# Calculated mean nearest-neighbour distance and shear modulus of crystals of space group I4/mmm that contain oxygen

The table lists the mean nearest-neighbour distance and shear modulus of 14 crystals of space group I4/mmm that contain oxygen, as calculated with MACE-MPA-0 in MACE 0.3.16.

| crystal | mean nearest-neighbour distance (Å) | shear modulus (GPa) |
|---|---|---|
| Ba4ZrHf2TiO12 | 2.24 | 93.7 |
| Sr4Ti2NbSnO12 | 2.14 | 92.9 |
| Sr3Al2O6 | 2.05 | 70.1 |
| Ba2TiO4 | 2.22 | 55.3 |
| Lu2CuO4 | 2.08 | 54.8 |
| Y2AgO4 | 2.19 | 42.7 |
| Ba2Hf2S5O | 2.54 | 41.2 |
| Ba3In2O6 | 2.29 | 34.6 |
| Bi2TeO2 | 2.58 | 32.6 |
| Sc2SeO2 | 2.29 | 30.0 |
| Na5In3O4 | 2.27 | 29.8 |
| Sr3Ru2Br2O5 | 2.38 | 24.2 |
| Sc4Sb2O | 2.48 | 17.2 |
| K5NaAu2O2 | 2.73 | 12.0 |

With 2.73 Å, the mean nearest-neighbour distance of K5NaAu2O2 is the largest in the table. That of Sr3Al2O6, 2.05 Å, is the smallest. A higher shear modulus is in general accompanied by a smaller mean nearest-neighbour distance. An exception is formed by Ba4ZrHf2TiO12 and Lu2CuO4: Ba4ZrHf2TiO12 has the higher shear modulus (93.7 GPa against 54.8 GPa), yet its mean nearest-neighbour distance is larger (2.24 Å against 2.08 Å).